Maximum zone-centre phonon frequency without LO shift, density and volume per atom of crystals of space group I4/mcm

The table lists the maximum zone-centre phonon frequency without LO shift, density and volume per atom of 14 crystals of space group I4/mcm, calculated with PET-MAD-S 1.6 in UPET.

```
crystal  max. phonon at Γ, no LO shift (cm⁻¹)  density (g/cm³)  volume per atom (Å³)
KHCl2                                     834             1.96                23.464
KHBr2                                     805             3.00                27.706
Al5Pd                                     434             4.01                16.660
LiGaTe2                                   235             5.12                26.890
LiInTe2                                   192             5.28                29.619
Al5Pt                                     471             5.53                16.517
ZnPbS2                                    322             6.65                21.033
GaHgTe2                                   222             7.62                28.639
Ga2Pd                                     254             8.43                16.143
Th2Si                                     261            10.33                26.381
Th2Ga                                     155            10.81                27.327
Th2Ge                                     170            11.00                27.017
Th2Ag                                     167            11.34                27.913
Hf2Rh                                     222            13.24                19.228
```

Of the crystals listed, KHCl2 has the highest maximum zone-centre phonon frequency without LO shift (834 cm⁻¹) and Th2Ga the lowest (155 cm⁻¹). In general, the density is lower where the maximum zone-centre phonon frequency without LO shift is higher. Th2Si departs from this tendency: its maximum zone-centre phonon frequency without LO shift is higher than that of LiInTe2 (261 cm⁻¹ against 192 cm⁻¹), yet its density is higher (10.33 g/cm³ against 5.28 g/cm³). For the 4 crystals that contain thorium, the maximum zone-centre phonon frequency without LO shift averages 188 cm⁻¹. The remaining crystals average 399 cm⁻¹.